Below are maximum atomic spin moment and band gap on the k-point mesh of 18 crystals of space group Imma. They come from r2SCAN calculations run in VASP. Structure relaxation was done separately, with PBE+U. Gaps under 0.1 eV are given as zero. The mean atomic mass comes directly from the formula, not from the calculations.

```
crystal,max. spin moment of an atom (μB),mean atomic mass (u),gap on the k-point mesh (eV)
ZnCrAg2F7,2.9,42.37,2.0
CsGaFeF6,3.7,41.39,1.3
RbCdNiF6,0.9,41.17,1.3
CsCrNiF6,2.9,39.73,2.3
TiFeAgO4,4.1,39.37,0.8
CsTiMnF6,4.6,38.86,0.1
LiFe2AgO4,4.0,36.31,0.0
CsNiBF6,1.8,35.16,3.1
NaCdNi2F7,1.8,35.07,2.5
RbAlFeF6,3.7,31.36,1.4
LiZrFeO4,4.1,31.14,1.3
K2FeNiF7,4.3,29.61,1.5
Li2MnInF7,4.6,28.78,1.8
LiMnCuF4,4.6,28.77,1.5
NaCaCo2F7,2.8,28.54,1.6
K2MgVF7,1.9,26.04,1.1
LiTiFeO4,4.1,24.95,1.1
NaVAlO4,1.0,23.56,0.9
```

CsNiBF6 has the largest band gap on the k-point mesh in the table, at 3.1 eV. LiFe2AgO4 has the smallest, at 0.0 eV. Knowing the maximum atomic spin moment of a crystal here says little about its band gap on the k-point mesh. The 5 crystals that contain nickel have a mean band gap on the k-point mesh of 2.1 eV. The others average 1.1 eV.